The table lists the maximum shift of a host atom and defect formation energy of 9 point defects in crystals that contain hydrogen. All values were calculated with r2SCAN in VASP.

| crystal | crystal structure | defect | max. shift of a host atom (Å) | defect formation energy (eV) |
|---|---|---|---|---|
| CdH2O2 | – | O vacancy, sheet, cell of 34 atoms | 1.2 | 3.348 |
| CsP2H5O8 | P-1 | O vacancy (site 7 of 8), cell of 31 atoms | 1.1 | 3.634 |
| PbHBrO | Pnma | Pb vacancy, cell of 31 atoms | 1.0 | 4.948 |
| KH | rock salt | K interstitial, cell of 33 atoms | 0.6 | 3.467 |
| AgHF2 | R-3m | H vacancy, cell of 31 atoms | 0.5 | 2.231 |
| Sr2FeH6 | Fm-3m | Fe interstitial, cell of 37 atoms | 0.1 | 2.718 |
| NaH | rock salt | H vacancy, cell of 53 atoms | 0.1 | 1.316 |
| Sr2H3I | P-3m1 | H vacancy (12-fold site), cell of 23 atoms | 0.0 | 1.048 |
| NbH2 | fluorite | Nb vacancy, cell of 47 atoms | 0.0 | 1.424 |

The highest defect formation energy in the table belongs to the Pb vacancy in PbHBrO, at 4.948 eV. The lowest belongs to the H vacancy in Sr2H3I, at 1.048 eV. Crystals with a larger maximum shift of a host atom mostly have a higher defect formation energy as well. Compare the O vacancy in CdH2O2 with the Pb vacancy in PbHBrO. The O vacancy in CdH2O2 has a maximum shift of a host atom of 1.2 Å, the Pb vacancy in PbHBrO one of 1.0 Å. Still, the O vacancy in CdH2O2 has a lower defect formation energy, with 3.348 eV against 4.948 eV. The mean defect formation energy is 3.977 eV for the 3 crystals that contain oxygen. It is 2.034 eV for the others.